Given: the band gaps of 6 crystals that contain silicon, as calculated with G0W0@PBEsol in VASP. Before these calculations, the crystal structures were relaxed with PBE+D3(BJ). The formula alone fixes the mean atomic mass, so it is not a result of the calculations.

| crystal | structure | mean atomic mass (u) | band gap (eV) |
|---|---|---|---|
| SiS2 | I-42d | 30.7 | 4.011 |
| SiS2 | P4_2/nmc | 30.7 | 2.789 |
| SiSe2 | Ibam | 62.0 | 2.780 |
| MgAl2SiO6 | P-3m1 | 20.2 | 4.046 |
| SiS2 | Ibam | 30.7 | 4.309 |
| SiPBr | Ima2 | 46.3 | 1.940 |

As a tendency, the band gap is smaller where the mean atomic mass is higher. The tendency does not hold for SiSe2 against SiPBr. With a mean atomic mass of 62.0 u against 46.3 u, SiSe2 still has a band gap of 2.780 eV, which is larger than the 1.940 eV of SiPBr.